### The effective hole mass, formation energy and band gap of crystals of space group Imm2

For 11 crystals of space group Imm2 I calculated the effective hole mass, formation energy and band gap with LDA, running the calculations in CP2K. The results are in the table that follows. The mean atomic mass is not a result of the calculations. It follows from the formula.

| crystal | hole mass (mₑ) | mean atomic mass (u) | formation energy (eV/atom) | band gap (eV) |
|---|---|---|---|---|
| Al2GaSb2As | 0.135 | 73.69 | -0.241 | 0.558 |
| Mg3Se2S | 0.904 | 43.82 | -1.258 | 2.439 |
| AlGaInAs3 | 0.088 | 72.72 | -0.330 | 0.474 |
| Ga2In3As2P3 | 0.075 | 72.67 | -0.257 | 0.342 |
| AlGaInP3 | 0.225 | 50.74 | -0.411 | 1.402 |
| Zn5Te2Se2S | 0.208 | 77.21 | -0.596 | 0.983 |
| Ga5AsP4 | 0.198 | 54.74 | -0.404 | 1.298 |
| Al2GaIn2P5 | 0.368 | 50.82 | -0.419 | 1.392 |
| Cd4HgS5 | 0.171 | 81.05 | -0.588 | 0.497 |
| Al2GaIn2Sb5 | 0.074 | 96.21 | -0.147 | 0.430 |
| Al2GaIn2As5 | 0.100 | 72.79 | -0.340 | 0.546 |

As a tendency, the effective hole mass and the band gap rise together in this table. The tendency does not hold for Ga2In3As2P3 and Al2GaIn2Sb5. The effective hole mass of Ga2In3As2P3 is 0.075 mₑ and that of Al2GaIn2Sb5 is 0.074 mₑ, but the band gap of Ga2In3As2P3, 0.342 eV, is smaller than the 0.430 eV of Al2GaIn2Sb5. For Al2GaIn2P5 1.392 eV, Al2GaIn2As5 0.546 eV, Al2GaIn2Sb5 0.430 eV, where one element is replaced by the next heavier member of its group, the band gap goes down every time.